**Crystals that contain vanadium: calculated density, formation energy and volume per atom**

We calculated the density, formation energy and volume per atom of 9 crystals that contain vanadium with r2SCAN, using the unnamed code, and the results are collected in the table. The column for mean atomic mass is determined by the formula alone, not by the calculations.

| crystal | structure | density (g/cm³) | formation energy (eV/atom) | volume per atom (Å³) | mean atomic mass (u) |
|---|---|---|---|---|---|
| Nb3VN4 | Imm2 | 7.76 | -1.296 | 10.3 | 48.2 |
| Nb3VO8 | Cmmm | 5.52 | -2.808 | 11.5 | 38.1 |
| NbVNi4 | Pmmn | 8.76 | -0.209 | 12.0 | 63.1 |
| HfTiNbVO8 | Cm | 5.52 | -3.143 | 12.5 | 41.5 |
| ZrVSiC | P4/mmm | 5.38 | -0.209 | 14.1 | 45.6 |
| Na2V2S3O3 | R3m | 3.32 | -1.535 | 14.6 | 29.2 |
| VAlMoGe3 | Cm | 7.35 | -0.125 | 14.8 | 65.3 |
| VPt4 | I4/m | 18.69 | -0.389 | 14.8 | 166.3 |
| Ta3VSi4 | Pmmm | 9.77 | -0.242 | 15.0 | 88.3 |

On the whole, crystals with a higher density also have a higher mean atomic mass, though the pattern is not without exceptions. The tendency does not always hold. For Nb3VO8 the density is 5.52 g/cm³, for ZrVSiC it is 5.38 g/cm³. The mean atomic mass of Nb3VO8 is 38.1 u, which is lower than the 45.6 u of ZrVSiC. We use the fact that density is the mean atomic mass over the volume per atom. Taking the mass in u and the volume in Å³, the density in g/cm³ is this ratio multiplied by 1.6605. If we separate out the 3 crystals that contain oxygen, their mean density is 4.79 g/cm³, against 9.62 g/cm³ for the rest.